Calculated bulk modulus and mean nearest-neighbour distance of crystals of space group F-43m that contain nitrogen

We list 14 crystals of space group F-43m that contain nitrogen in the table below. Each row shows the bulk modulus and mean nearest-neighbour distance of one crystal. These values were computed with PET-OMAD-S in UPET.

```
crystal    bulk modulus (GPa)  mean nearest-neighbour distance (Å)
Hf5SiN8                227.72                               1.9954
ZrSi4GeN8              261.78                               1.8976
TiSi5N8                272.67                               1.8496
ZrSi5N8                281.94                               1.8605
TiSn5N8                185.07                               2.0673
HfSi5N8                284.12                               1.8592
GeSn5N8                180.45                               2.0534
ZnSnN2                 134.73                               2.0392
Zr5SiN8                219.95                               2.0081
Si5PbN8                274.81                               1.8663
Si5CN8                 313.21                               1.7234
Hf5GeN8                219.36                               2.0382
ZrSn5N8                179.05                               2.1201
HfSn5N8                183.94                               2.1129
```

In most cases, the crystal with the larger mean nearest-neighbour distance has the lower bulk modulus. HfSn5N8 and ZnSnN2 form an exception. HfSn5N8 has the larger mean nearest-neighbour distance of the two, with 2.1129 Å against 2.0392 Å. Its bulk modulus, however, is higher, with 183.94 GPa against 134.73 GPa. Among these crystals, the mean nearest-neighbour distance is largest for ZrSn5N8 (2.1201 Å). It is smallest for Si5CN8 (1.7234 Å).